### The static permittivity and band gap of crystals that contain nitrogen

This section collects the static permittivity and band gap of 12 crystals that contain nitrogen. Every value was obtained from r2SCAN calculations carried out in the unnamed plane-wave code.

| crystal | structure | static relative permittivity | band gap (eV) |
|---|---|---|---|
| LiH2N | Fddd | 6.13 | 3.818 |
| Li2PNO2 | Cmc2_1 | 6.29 | 6.531 |
| Mg2SiSnN4 | P2_1 | 9.26 | 2.787 |
| Ca2H3NO6 | P-62m | 9.52 | 3.373 |
| B2AsN | Cm | 9.68 | 2.167 |
| Al2Ga4PN5 | C2 | 10.52 | 1.429 |
| SiGe5N8 | I-4 | 10.62 | 2.788 |
| ScInN2 | R3m | 11.89 | 1.603 |
| HfGe5N8 | I-4 | 13.74 | 1.925 |
| ScN | P6_3/mmc | 25.92 | 0.809 |
| Hf2GeN4 | I-42d | 27.36 | 2.111 |
| Y2ScInN4 | Cm | 55.19 | 1.364 |

Among all entries, the highest static permittivity is found for Y2ScInN4 and the lowest static permittivity for LiH2N, with values of 55.19 and 6.13 respectively. Sorting the crystals by band gap reveals a general tendency for the static permittivity to be lower where the band gap is larger.

The trend does not hold for every pair. For Hf2GeN4 the band gap is 2.111 eV, larger than the 1.429 eV of Al2Ga4PN5, but the static permittivity of Hf2GeN4 is 27.36, which is higher than the 10.52 found for Al2Ga4PN5. Another such case concerns SiGe5N8 and B2AsN. Of the two, SiGe5N8 has the larger band gap, 2.788 eV as opposed to 2.167 eV. Even so, its static permittivity is higher, with 10.62 for SiGe5N8 and 9.68 for B2AsN. Averaged over the 3 crystals that contain scandium, the static permittivity is 31.00, compared with 11.46 for the others.